# Poisson's ratio, density and elastic constant C12 in a set of crystals of three elements

For 13 crystals of three elements we calculated the Poisson's ratio, density and elastic constant C12 with SevenNet-0, using SevenNet, and the results are collected in the following table.

```
crystal           structure  Poisson's ratio  density (g/cm³)  C12 (GPa)
CsSrH3     cubic perovskite            0.233            3.135        7.2
NaAuHg                P-6m2            0.315           10.033       43.8
Al3Ga2As5               R3m            0.292            4.185       44.1
Zn3TeS2                P3m1            0.350            4.633       47.7
Ga7As2P5                R3m            0.317            4.356       49.3
LaAgO2                 R-3m            0.380            5.841       62.1
NiAgIr2                P4mm            0.353           15.995       72.1
Zr2SnC             P6_3/mmc            0.343            7.114       86.1
Zr4AlPb               P-6m2            0.415            7.480      101.4
Co6PdPt              P4/mmm            0.360           11.229      135.9
WSiGe                  I4mm            0.363           10.862      147.0
Zn5Co3Ru2             P-6m2            0.419            8.763      147.9
TaNbC                  P3m1            0.370           11.158      163.4
```

The density spans from 3.135 g/cm³ for CsSrH3 to 15.995 g/cm³ for NiAgIr2. The elastic constant C12 and the density mostly rise together here.

Zn5Co3Ru2 and NiAgIr2 go against this. Although Zn5Co3Ru2 has the higher elastic constant C12 of the two, 147.9 GPa against 72.1 GPa, its density is lower, 8.763 g/cm³ against 15.995 g/cm³. Compare NaAuHg and Al3Ga2As5. Their elastic constants C12 are close, at 43.8 GPa and 44.1 GPa, while the density is 10.033 g/cm³ for NaAuHg and 4.185 g/cm³ for Al3Ga2As5.